Table of calculated density of states near the Fermi level and work function for films that contain titanium

The density of states near the Fermi level and work function reported here for 10 films that contain titanium are calculated values. They were obtained with SIESTA, using LDA. Structural relaxation was carried out with r2SCAN before the calculations reported here.

```
crystal         crystal structure    film  DOS within 0.2 eV of the Fermi level (states/eV per atom)  work function (eV)
TiIrSi2(001)               P2_1/m  12.0 Å                                                      0.558               4.975
TiNbN2(001)              I4_1/amd   8.6 Å                                                      0.452               3.237
TiAl4Co(010)                 Amm2   5.9 Å                                                      0.877               4.159
Ti3Sn(10-11)             P6_3/mmc   6.9 Å                                                      1.509               3.193
Ti3Pb(0001)              P6_3/mmc   4.7 Å                                                      1.979               4.009
Ti3CN2(001)                I4/mmm   6.4 Å                                                      0.322               3.219
Ti2TaW3(11-20)               P3m1   6.7 Å                                                      1.292               4.539
HfTiN2(100)                  C2/m  13.9 Å                                                      0.448               3.230
TiNbB2(010)                  Amm2   8.2 Å                                                      0.735               3.695
TiW3(100)                    C2/m  13.4 Å                                                      0.877               4.615
```

The work function is largest for TiIrSi2(001) (4.975 eV) and smallest for Ti3Sn(10-11) (3.193 eV). When the crystals are compared by density of states near the Fermi level, no consistent trend in the work function is observed. Averaged over the 3 crystals that contain nitrogen, the work function is 3.229 eV. For the other crystals, the average is 4.169 eV.